## Table of bulk modulus, formation energy, shear modulus and minimum optical phonon frequency for crystals that contain carbon

For 19 crystals that contain carbon, PET-OMat-S calculations in UPET yield the bulk modulus, formation energy, shear modulus and minimum optical phonon frequency shown in the table.

```
crystal,structure,bulk modulus (GPa),formation energy (eV/atom),shear modulus (GPa),min. optical phonon at Γ (cm⁻¹)
Ta4Nb3C7,R-3m,301.7,-0.5921,170,63.15
Hf3V2CN4,R-3m,240.2,-1.3651,137,76.17
ZrTiC2,Pmmn,223.8,-0.8285,155,186.14
Ti2Si3C5,P3m1,181.2,-0.1660,90,93.84
Hf2MoC3,P6_3mc,165.7,-0.1395,41,47.92
Mn3In2Re3C2,P-4m2,145.8,0.1757,76,70.74
Ta3VC4,C2/m,296.8,-0.5753,175,50.31
TaNb4C5,Amm2,266.4,-0.1547,85,46.99
Ni2TeCS2,P2_1,76.0,0.1890,31,49.30
TaNbC,P2/m,221.5,-0.5714,99,124.61
V8Al2C3N3,P3m1,211.4,-0.7591,145,67.21
Cr4AlPbC2,P-6m2,123.3,0.0481,45,57.86
Sc5C3N,P6_3mc,117.6,-0.6798,42,54.15
NbV3C4,Cmmm,270.8,-0.4389,187,77.25
Ti2Nb4C3,P-3m1,178.7,-0.5541,61,43.81
TiW2CN2,Amm2,319.4,-0.5193,193,130.00
NbW2CN2,P-6m2,345.4,-0.5865,223,138.40
Ti3Ta5C4,P3m1,200.3,-0.5510,24,17.94
Sn6C5,C2/m,89.6,1.1733,63,74.32
```

NbW2CN2 has the highest bulk modulus in the table, at 345.4 GPa, and Ni2TeCS2 the lowest, at 76.0 GPa. Crystals with a higher bulk modulus mostly have a higher shear modulus as well.

The trend fails for Ti3Ta5C4 against Sn6C5: Ti3Ta5C4 leads in bulk modulus (200.3 GPa against 89.6 GPa), but its shear modulus is lower (24 GPa against 63 GPa). The mean bulk modulus is 264.1 GPa over the 6 crystals that contain niobium and 183.9 GPa over the others.